Listed below are 6 crystals of space group Pmma that contain silver together with their density and mean nearest-neighbour distance. These values were obtained from PBE calculations in VASP 6.6.1. The mean atomic mass is included for reference. It is determined by the formula, not by the calculations.

| crystal | density (g/cm³) | mean nearest-neighbour distance (Å) | mean atomic mass (u) |
|---|---|---|---|
| AgW | 14.54 | 2.71 | 146 |
| InAg2Sb | 7.82 | 2.87 | 113 |
| AgMo | 10.25 | 2.69 | 102 |
| CoAg | 9.48 | 2.58 | 83 |
| InAg3O2 | 6.52 | 2.13 | 78 |
| InAgO2 | 6.65 | 2.18 | 64 |

As a rule, though not without exceptions, the crystals with the larger mean nearest-neighbour distance are also those with the higher mean atomic mass. This does not hold for InAg2Sb and AgW. The mean nearest-neighbour distance is 2.87 Å for InAg2Sb and 2.71 Å for AgW, whereas the mean atomic mass is 113 u for InAg2Sb and 146 u for AgW, so that the mean atomic mass of InAg2Sb is lower.